Each row gives formation energy and Young's modulus for one of 8 crystals of space group P3m1. The values come from PBEsol calculations in VASP 6.6.1.

```
crystal     formation energy (eV/atom)  Young's modulus (GPa)
CaPb2SbP                        -0.402                     40
BaTiTe3                         -0.853                     42
In3Sb2P                         -0.069                     58
AlIn3SbAs3                      -0.157                     64
Al3Bi2As                        -0.015                     65
Sn3TeSeS                        -0.388                     79
Al3NiCuRu                       -0.520                    144
TiNbB                           -0.248                    173
```

TiNbB and CaPb2SbP mark the two ends of the Young's modulus range. The value is 173 GPa for TiNbB and 40 GPa for CaPb2SbP. The Young's modulus does not follow the formation energy in any clear way in these data.